Given below are mean nearest-neighbour distance, ionisation energy and band gap of 9 films with (110) faces, as calculated with LDA using the unnamed code.

| crystal | crystal structure | film | mean nearest-neighbour distance (Å) | ionisation energy (eV) | band gap (eV) |
|---|---|---|---|---|---|
| CaF2(110) | fluorite | 3.8 Å | 2.18 | 7.618 | 6.195 |
| Li2SiO3(110) | Cmc2_1 | 13.7 Å | 1.68 | 7.108 | 4.474 |
| TiO2(110) | C2/m | 10.6 Å | 1.81 | 7.611 | 2.813 |
| MgV2O6(110) | C2/m | 9.6 Å | 1.73 | 7.646 | 2.497 |
| AlN(110) | zinc blende | 4.6 Å | 1.81 | 5.394 | 1.636 |
| PbTe(110) | rock salt | 13.5 Å | 3.04 | 4.882 | 0.611 |
| InSb(110) | – | 14 Å, Sb at the surface | 2.78 | 4.684 | 0.500 |
| GaSb(110) | – | 9 Å, Sb at the surface | 2.61 | 4.695 | 0.459 |
| BN(110) | zinc blende | 3.8 Å | 1.47 | 6.471 | 0.384 |

The band gap ranges from 0.384 eV for BN(110) to 6.195 eV for CaF2(110). A tendency is seen: as the band gap rises, the ionisation energy mostly rises with it.

Compare Li2SiO3(110) (band gap 4.474 eV, ionisation energy 7.108 eV) with MgV2O6(110) (band gap 2.497 eV, ionisation energy 7.646 eV). Li2SiO3(110) has the larger band gap, yet the lower ionisation energy. The tendency is also broken by PbTe(110) and BN(110). The band gap of PbTe(110) is larger than that of BN(110) (0.611 eV compared with 0.384 eV), yet PbTe(110) shows a lower ionisation energy (4.882 eV compared with 6.471 eV).